The table lists the heat capacity at 300 K and minimum optical phonon frequency of 12 crystals that contain phosphorus, calculated with PET-OMAD-S in UPET.

```
crystal	structure	isobaric heat capacity at 300 K (J/(K·mol of atoms))	min. optical phonon at Γ (cm⁻¹)
In3As2P	I-4m2	23.5	48.9
Sr2PI	R-3m	24.8	59.2
Ga3SbP2	I-4m2	22.8	63.7
AlGa2SbP2	I-4m2	22.3	65.8
CuGeP2	I-42d	22.2	91.9
Al2AsP	I-42d	21.5	98.7
PtP2	Pa-3	21.1	115.0
Ga2PN	P-4m2	20.6	132.4
AlBPN	R3m	15.8	186.8
BPO4	I-4	13.4	223.1
TaP	WC type	21.9	364.7
WP	WC type	21.5	396.1
```

Of all entries, WP has the highest minimum optical phonon frequency (396.1 cm⁻¹) and In3As2P the lowest (48.9 cm⁻¹). Crystals with a higher minimum optical phonon frequency mostly have a lower heat capacity at 300 K. Exceptions exist. For TaP, the minimum optical phonon frequency is 364.7 cm⁻¹ and the heat capacity at 300 K 21.9 J/(K·mol of atoms), for PtP2 they are 115.0 cm⁻¹ and 21.1 J/(K·mol of atoms), so the minimum optical phonon frequency of TaP is higher while its heat capacity at 300 K is higher.